Table of transverse speed of sound, bulk modulus, Poisson's ratio and shear modulus for crystals of two elements

For 17 crystals of two elements, the table gives the transverse speed of sound, bulk modulus, Poisson's ratio and shear modulus as calculated with r2SCAN in VASP 6.6.1.

| crystal | structure | transverse speed of sound (km/s) | bulk modulus (GPa) | Poisson's ratio | shear modulus (GPa) |
|---|---|---|---|---|---|
| AgI | rock salt | 1.32 | 39.22 | 0.362 | 11.93 |
| HgTe | zinc blende | 1.34 | 40.00 | 0.345 | 13.83 |
| YTl3 | Cu3Au type | 1.27 | 54.23 | 0.353 | 17.67 |
| InAg3 | P-6m2 | 1.53 | 84.49 | 0.377 | 22.61 |
| NiS | P4_2/mmc | 2.34 | 116.51 | 0.394 | 26.48 |
| ThAs | CsCl type | 1.85 | 101.99 | 0.343 | 35.90 |
| AuPd3 | Cmmm | 1.66 | 177.14 | 0.401 | 37.67 |
| CaPd2 | cubic Laves | 2.32 | 104.70 | 0.331 | 40.01 |
| Cu5Ag3 | I4/mmm | 2.14 | 137.06 | 0.354 | 44.47 |
| Si2Sn | I-4m2 | 3.52 | 72.74 | 0.226 | 48.70 |
| PaN | NiAs type | 2.13 | 199.32 | 0.362 | 60.39 |
| GaN | P6_3/mmc | 3.79 | 164.76 | 0.272 | 88.79 |
| NbC | WC type | 3.55 | 279.45 | 0.348 | 94.64 |
| CrSi2 | P6_422 | 5.85 | 219.75 | 0.183 | 176.77 |
| CoIr3 | Cu3Au type | 3.24 | 351.45 | 0.254 | 207.13 |
| TiB2 | P6/mmm | 7.70 | 261.55 | 0.119 | 267.09 |
| SiC3 | Imm2 | 9.20 | 288.42 | 0.135 | 278.09 |

Where the transverse speed of sound is higher, the shear modulus is mostly higher too. An exception is NiS: its transverse speed of sound is higher than that of PaN (2.34 km/s against 2.13 km/s), yet its shear modulus is lower (26.48 GPa against 60.39 GPa). For the 3 crystals that contain silicon, the transverse speed of sound averages 6.19 km/s. The remaining crystals average 2.58 km/s. At the extremes of transverse speed of sound stand SiC3 with 9.20 km/s and YTl3 with 1.27 km/s.